None of the numbers in this table were measured. They are the elastic constant C44, maximum zone-centre phonon frequency without LO shift and Debye temperature of 7 crystals of space group P4/mmm that contain gold, computed with EAM in LAMMPS.

| crystal | C44 (GPa) | max. phonon at Γ, no LO shift (cm⁻¹) | elastic Debye temperature (K) |
|---|---|---|---|
| AgAu | 48.9 | 157 | 198.6 |
| Cu2AgAu | 61.7 | 209 | 208.7 |
| FeAuPd6 | 71.1 | 214 | 269.6 |
| FeNiAu2 | 64.7 | 204 | 227.7 |
| AuPd | 56.1 | 167 | 206.7 |
| Ag6AuPd | 54.0 | 180 | 227.1 |
| FeAuPt2 | 88.3 | 197 | 258.9 |

The highest elastic constant C44 belongs to FeAuPt2 (88.3 GPa), while AgAu has the lowest (48.9 GPa). As a rule of thumb, the Debye temperature follows the elastic constant C44 here. A crystal whose elastic constant C44 is higher mostly has a Debye temperature that is higher. The tendency does not hold everywhere. Compared with Ag6AuPd, Cu2AgAu has a higher elastic constant C44 (61.7 GPa against 54.0 GPa) but a lower Debye temperature (208.7 K against 227.1 K).